Crystals of space group P4/mmm that contain bromine: formation energy and lattice parameter a

For 7 crystals of space group P4/mmm that contain bromine, we calculate the formation energy and lattice parameter a with PET-OMat-S+D3(BJ), running the calculations in UPET 0.3.1, and collect the results in the table below. One column, the mean atomic mass, stands apart: the formula determines it, not the calculations.

| crystal | mean atomic mass (u) | formation energy (eV/atom) | a (Å) |
|---|---|---|---|
| KAgBr2 | 76.7 | -1.1571 | 4.34 |
| CsNaPb2Br6 | 105.0 | -1.3685 | 5.95 |
| Rb2SnPbBr6 | 97.6 | -1.4468 | 5.85 |
| CsRbPb2Br6 | 111.2 | -1.5052 | 5.91 |
| CsPbBr2Cl | 107.1 | -1.6201 | 5.94 |
| CsPbBrCl2 | 98.2 | -1.7006 | 5.66 |
| RbKIBr | 82.8 | -1.8588 | 4.91 |

The largest lattice parameter a belongs to CsNaPb2Br6 (5.95 Å) and the smallest to KAgBr2 (4.34 Å). Crystals with a higher mean atomic mass mostly have a larger lattice parameter a as well.

With a mean atomic mass of 111.2 u, CsRbPb2Br6 outranks CsNaPb2Br6 at 105.0 u. Its lattice parameter a, however, comes out smaller: 5.91 Å for CsRbPb2Br6 against 5.95 Å for CsNaPb2Br6. The mean lattice parameter a reaches 5.87 Å in the 4 crystals that contain caesium and 5.03 Å in the remaining crystals.